The minimum direct gaps given below for 12 crystals that contain oxygen were obtained from PBE calculations performed with CP2K 2026.2. Structural relaxation had been carried out with LDA before the present calculations. The mean atomic mass listed in the table is not a calculated quantity but follows directly from the chemical formula.

<table>
<tr><th>crystal</th><th>minimum direct gap (eV)</th><th>mean atomic mass (u)</th></tr>
<tr><td>LaLuO3 (Pnma)</td><td>4.65</td><td>72.4</td></tr>
<tr><td>La3LuO6 (Cm)</td><td>4.01</td><td>68.8</td></tr>
<tr><td>Hf3SnO8 (P3m1)</td><td>4.08</td><td>65.2</td></tr>
<tr><td>ZrHf2TiO8 (P-4m2)</td><td>2.53</td><td>52.0</td></tr>
<tr><td>NaTaO3 (cubic perovskite)</td><td>3.28</td><td>50.4</td></tr>
<tr><td>SnO2 (P3_121)</td><td>1.77</td><td>50.2</td></tr>
<tr><td>TaNbCu2O6 (R32)</td><td>0.60</td><td>49.7</td></tr>
<tr><td>ZnIn2SiO6 (I4/m)</td><td>1.10</td><td>41.9</td></tr>
<tr><td>SrTiO3 (I4/mcm)</td><td>2.05</td><td>36.7</td></tr>
<tr><td>Sc2AlGaO6 (R3)</td><td>4.61</td><td>28.3</td></tr>
<tr><td>TiO2 (Pbcn)</td><td>2.74</td><td>26.6</td></tr>
<tr><td>SiO2 (P3_121)</td><td>6.25</td><td>20.0</td></tr>
</table>

Within this set, the mean atomic mass shows no systematic dependence on the minimum direct gap. SiO2 shows the largest minimum direct gap of all entries, 6.25 eV. At the other end of the range lies TaNbCu2O6, with 0.60 eV.